### Results for crystals that contain scandium: elastic constant C13, minimum optical phonon frequency and maximum zone-centre phonon frequency without LO shift

Listed here are the elastic constant C13, minimum optical phonon frequency and maximum zone-centre phonon frequency without LO shift of 9 crystals that contain scandium, as obtained from PET-MAD-S 1.6 calculations run in UPET.

| crystal | structure | C13 (GPa) | min. optical phonon at Γ (cm⁻¹) | max. phonon at Γ, no LO shift (cm⁻¹) |
|---|---|---|---|---|
| ScAl2B3N6 | P31m | 142.84 | 96.0 | 1069.1 |
| Sc2AgSiN4 | P-6m2 | 93.53 | 98.1 | 754.0 |
| ScAlGa2N4 | P-42m | 143.79 | 194.9 | 716.2 |
| ScTaC2 | R-3m | 112.65 | 150.9 | 696.1 |
| ScInN2 | P-4m2 | 116.45 | 166.6 | 584.9 |
| LiSc2Ga2 | P4/mbm | 62.09 | 77.8 | 389.8 |
| Sc3Ru2 | P6_3/m | 78.49 | 20.7 | 369.7 |
| Sc2SnSe4 | I-4m2 | 19.41 | 44.0 | 257.9 |
| Sc2AlGaAs4 | P4/mmm | 42.32 | -40.3 | 247.9 |

No crystal in the table exceeds the elastic constant C13 of ScAlGa2N4, which is 143.79 GPa, and none falls below that of Sc2SnSe4, which is 19.41 GPa. On the whole, a higher elastic constant C13 goes together with a higher minimum optical phonon frequency in this table.

One exception is ScAl2B3N6. Its elastic constant C13 is higher than that of ScTaC2 (142.84 GPa against 112.65 GPa), and still its minimum optical phonon frequency, at 96.0 cm⁻¹, is lower than that of ScTaC2, at 150.9 cm⁻¹. Averaged over the 4 crystals that contain nitrogen, the elastic constant C13 is 124.15 GPa. The remaining crystals give a mean of 62.99 GPa. Compare ScAl2B3N6 and ScAlGa2N4. Their elastic constant C13 is close (142.84 GPa against 143.79 GPa), their minimum optical phonon frequency is not (96.0 cm⁻¹ against 194.9 cm⁻¹).

If the table shows a negative phonon frequency, that frequency is in fact imaginary. The structure is then not stable in this form.